We calculate the density, minimum direct gap and volume per atom of 14 crystals that contain chlorine with LAK, using VASP, and collect the results in the table below.

```json
[
  {"crystal": "KHCl2 (I4/mcm)", "density (g/cm³)": 2.042, "minimum direct gap (eV)": 6.350, "volume per atom (Å³)": 22.6},
  {"crystal": "Cs2NaYCl6 (Fm-3m)", "density (g/cm³)": 3.212, "minimum direct gap (eV)": 5.712, "volume per atom (Å³)": 30.5},
  {"crystal": "Cs2NaCl3 (P-3m1)", "density (g/cm³)": 3.202, "minimum direct gap (eV)": 5.166, "volume per atom (Å³)": 34.2},
  {"crystal": "BaCl2 (P-62m)", "density (g/cm³)": 3.815, "minimum direct gap (eV)": 5.124, "volume per atom (Å³)": 30.2},
  {"crystal": "Cs2NaAlCl6 (Fm-3m)", "density (g/cm³)": 3.266, "minimum direct gap (eV)": 5.078, "volume per atom (Å³)": 26.9},
  {"crystal": "LaClO (P4/nmm)", "density (g/cm³)": 5.222, "minimum direct gap (eV)": 4.741, "volume per atom (Å³)": 20.2},
  {"crystal": "Cs2ZrCl6 (Fm-3m)", "density (g/cm³)": 3.366, "minimum direct gap (eV)": 4.146, "volume per atom (Å³)": 31.2},
  {"crystal": "PbClF (P4/nmm)", "density (g/cm³)": 6.965, "minimum direct gap (eV)": 4.035, "volume per atom (Å³)": 20.8},
  {"crystal": "Cs2NaInCl6 (Fm-3m)", "density (g/cm³)": 3.517, "minimum direct gap (eV)": 3.960, "volume per atom (Å³)": 29.1},
  {"crystal": "Li5PS4Cl2 (Amm2)", "density (g/cm³)": 1.972, "minimum direct gap (eV)": 3.535, "volume per atom (Å³)": 18.6},
  {"crystal": "Sr2NCl (R-3m)", "density (g/cm³)": 3.978, "minimum direct gap (eV)": 2.225, "volume per atom (Å³)": 23.4},
  {"crystal": "Cs2PtCl6 (Fm-3m)", "density (g/cm³)": 4.152, "minimum direct gap (eV)": 2.213, "volume per atom (Å³)": 29.9},
  {"crystal": "Rb2PdCl4 (P4/mmm)", "density (g/cm³)": 3.093, "minimum direct gap (eV)": 1.853, "volume per atom (Å³)": 32.2},
  {"crystal": "Mg2AsCl (R3m)", "density (g/cm³)": 2.462, "minimum direct gap (eV)": 0.404, "volume per atom (Å³)": 26.8}
]
```

- KHCl2 has the largest minimum direct gap in the table (6.350 eV), and Mg2AsCl has the smallest minimum direct gap (0.404 eV).
- We find no clear connection between the minimum direct gap and the volume per atom of these crystals.
- Crystals that contain sodium, 4 in number, reach a mean minimum direct gap of 4.979 eV, while the others reach 3.463 eV.